**Volume per atom, density of states near the Fermi level and density of crystals that contain nickel**

Calculations with PBEsol in Quantum ESPRESSO gave the volume per atom, density of states near the Fermi level and density of 13 crystals that contain nickel, which are collected in the table. The column for mean atomic mass is obtained from the formula of each crystal and not from the calculations.

```
crystal         structure  volume per atom (Å³)  mean atomic mass (u)  DOS within 0.2 eV of the Fermi level (states/eV per atom)  density (g/cm³)
Al5Ni              P4/mmm                 14.69                 32.27                                                       0.38            3.648
Al2Ni                C2/m                 13.19                 37.55                                                       0.34            4.728
NiSi            rock salt                 12.85                 43.39                                                       0.57            5.608
TiAl2CoNi2           Amm2                 12.23                 46.36                                                       0.64            6.295
YNiSi3               Cmmm                 15.93                 46.37                                                       0.28            4.834
VNiP         half-Heusler                 12.96                 46.87                                                       0.88            6.005
AlNiCuRh             Pmm2                 12.22                 63.03                                                       0.85            8.563
Al4NiCuIr2           Cmmm                 12.83                 76.83                                                       0.31            9.940
NiPd2RuGe2          P-4m2                 14.11                 86.31                                                       0.76           10.161
Fe2NiPt              Cmmm                 12.22                 91.37                                                       0.62           12.421
NiPd3Pt2Si3            Pm                 13.54                 94.71                                                       0.21           11.616
Ni3PdPt4             P4mm                 13.33                132.85                                                       1.50           16.550
NiW2               I4/mmm                 14.11                142.12                                                       1.34           16.722
```

As a tendency, the crystals whose density is higher also show a higher mean atomic mass. NiSi and YNiSi3 do not follow the tendency. The density is 5.608 g/cm³ for NiSi and 4.834 g/cm³ for YNiSi3, so higher for NiSi, while the mean atomic mass of NiSi (43.39 u) is lower than that of YNiSi3 (46.37 u). YNiSi3 is the less dense of the two even though its atoms are heavier. The reason is that they take up more room, with a volume per atom of 15.93 Å³ against 12.85 Å³ for NiSi. Since density is the mean atomic mass divided by the volume per atom, the larger volume outweighs the heavier atoms. The highest density in the table is that of NiW2, at 16.722 g/cm³, and the lowest is that of Al5Ni, at 3.648 g/cm³.